# Formation energy, maximum zone-centre phonon frequency without LO shift and mean nearest-neighbour distance of selected crystals of space group P4/mmm

The formation energy, maximum zone-centre phonon frequency without LO shift and mean nearest-neighbour distance of 13 crystals of space group P4/mmm were determined by MACE-MPA-0 calculations in MACE and are presented below. Values of the mean atomic mass follow from the formula of each crystal and are not calculation results.

| crystal | formation energy (eV/atom) | max. phonon at Γ, no LO shift (cm⁻¹) | mean nearest-neighbour distance (Å) | mean atomic mass (u) |
|---|---|---|---|---|
| Ba2Ca2MgPd3O8 | −1.804 | 761.0 | 2.152 | 51.6 |
| BaSc2HfO6 | −3.012 | 848.3 | 2.154 | 50.2 |
| Hf2SnPb3O9 | −2.307 | 731.3 | 2.238 | 82.8 |
| InAgO | −0.307 | 247.6 | 2.308 | 79.6 |
| MnCo6Pt | 0.000 | 211.3 | 2.523 | 75.5 |
| CaMgV2P4 | −0.342 | 429.4 | 2.576 | 36.3 |
| Al2CuRu3 | −0.279 | 297.1 | 2.588 | 70.1 |
| Al2PtRh | −1.005 | 338.0 | 2.626 | 88.0 |
| Co2AuSn | 0.150 | 192.0 | 2.703 | 108.4 |
| MnFe2Pd9 | −0.152 | 202.5 | 2.745 | 93.7 |
| Mg4As2Te | −0.383 | 297.7 | 2.781 | 53.5 |
| Cs2GaAuI6 | −0.923 | 122.7 | 3.148 | 129.4 |
| CsSnI2Cl | −1.262 | 57.3 | 3.221 | 108.2 |

The highest maximum zone-centre phonon frequency without LO shift in the table, 848.3 cm⁻¹, belongs to BaSc2HfO6, and the lowest, 57.3 cm⁻¹, to CsSnI2Cl. Crystals with a larger mean nearest-neighbour distance tend to have a lower maximum zone-centre phonon frequency without LO shift. This tendency is not without exceptions. Although Al2PtRh has the larger mean nearest-neighbour distance (2.626 Å against 2.308 Å for InAgO), its maximum zone-centre phonon frequency without LO shift of 338.0 cm⁻¹ is higher than that of InAgO, 247.6 cm⁻¹.